This table lists the density of states near the Fermi level and substitution energy of 17 lead-doped crystals. We calculate all values with PBEsol in GPAW.

```
crystal	crystal structure	defect	DOS within 0.4 eV of the Fermi level (states/eV per atom)	substitution energy (eV)
NiBi	NiAs type	Pb-doped, cell of 32 atoms	0.599	0.2
Ni2BiAs	P-6m2	Pb-doped, cell of 32 atoms	0.595	0.1
Ti3Al5	Pmmm	Pb-doped, cell of 32 atoms	0.588	1.1
Rh2Bi	antifluorite	Pb-doped, cell of 24 atoms	0.576	0.6
Al3Co	Cu3Au type	Pb-doped, cell of 32 atoms	0.459	2.6
MgIn2	I4/mmm	Pb-doped, cell of 27 atoms	0.436	0.4
Hf2Ti6CN7	I4/mmm	Pb-doped, cell of 32 atoms	0.395	8.5
Ta2VC3	Immm	Pb-doped, cell of 30 atoms	0.382	8.0
CdAuSn2	P-3m1	Pb-doped, cell of 36 atoms	0.363	0.4
Si	I4_1/amd	Pb-doped, cell of 32 atoms	0.354	1.2
HfTaMoSi6	P2	Pb-doped, cell of 36 atoms	0.344	5.9
In3Ni2	P-3m1	Pb-doped, cell of 30 atoms	0.339	0.7
LiBi	P4/mmm	Pb-doped, cell of 32 atoms	0.327	0.2
Al3InC3	P-6m2	Pb-doped, cell of 28 atoms	0.276	0.6
KNa3Al2In2	P-4m2	Pb-doped, cell of 32 atoms	0.244	0.0
Li5Al4	P-3m1	Pb-doped, cell of 36 atoms	0.172	0.3
In3Sb2As	P3m1	Pb-doped, cell of 24 atoms	0.127	0.9
```

Pb-doped NiBi has the highest density of states near the Fermi level in the table, at 0.599 states/eV per atom, and Pb-doped In3Sb2As has the lowest, at 0.127 states/eV per atom. Across these crystals, the substitution energy and the density of states near the Fermi level do not relate in any obvious pattern. The defects are neutral, and their energies refer to atoms exchanged with the pure elements.